### Table: minimum optical phonon frequency and Fermi velocity of crystals that contain silver

Below are 7 crystals that contain silver. For each one, the table gives minimum optical phonon frequency and Fermi velocity. The values come from rev-vdW-DF2 calculations in CP2K.

| crystal | min. optical phonon at Γ (cm⁻¹) | mean Fermi velocity (×10⁵ m/s) |
|---|---|---|
| ZnAg3 (Cu3Au type) | 79.6 | 12.54 |
| ZrAg (P4/nmm) | 126.8 | 4.72 |
| Li2AlAg (F-43m) | 170.1 | 9.90 |
| AlCoAg2 (P4/mmm) | 76.8 | 3.09 |
| TaAg (P4/nmm) | 111.4 | 4.09 |
| LaAg2 (P6/mmm) | 76.3 | 4.19 |
| ZnIn2Ag (Heusler) | 42.7 | 13.98 |

The highest minimum optical phonon frequency in the table belongs to Li2AlAg. The lowest belongs to ZnIn2Ag. In this table, minimum optical phonon frequency and Fermi velocity show no clear relation.